### Table of maximum gap near the Fermi level and maximum atomic spin moment for point defects in crystals that contain tin

The table lists the maximum gap near the Fermi level and maximum atomic spin moment of 6 point defects in crystals that contain tin, calculated with r2SCAN+D3(BJ) in VASP. Geometries were relaxed with r2SCAN in a preceding step.

| crystal | crystal structure | defect | max. gap near the Fermi level (eV) | max. spin moment of an atom (μB) |
|---|---|---|---|---|
| Si3Ge2SnN8 | C2 | Ge vacancy, cell of 27 atoms | 1.193 | 0.567 |
| Mg2Sn3O8 | P6_3mc | Mg vacancy (4-fold site), cell of 25 atoms | 1.931 | 0.557 |
| Mg2SiSnN4 | Pc | N vacancy (site 1 of 4), cell of 31 atoms | 1.161 | 0.142 |
| Si3Sn3N8 | Pm | Al-doped, cell of 28 atoms | 1.824 | 0.136 |
| Sn3N4 | Fd-3m | In-doped, cell of 28 atoms | 0.377 | 0.106 |
| K2SnAs2 | Ibam | Sb-doped, cell of 30 atoms | 0.563 | 0.091 |

As a rule, a larger maximum gap near the Fermi level goes with a larger maximum atomic spin moment in this table. One exception: the Mg vacancy in Mg2Sn3O8 has a larger maximum gap near the Fermi level than the Ge vacancy in Si3Ge2SnN8 (1.931 eV against 1.193 eV), while its maximum atomic spin moment is smaller (0.557 μB against 0.567 μB). The maximum gap near the Fermi level is largest for the Mg vacancy in Mg2Sn3O8 (1.931 eV) and smallest for In-doped Sn3N4 (0.377 eV).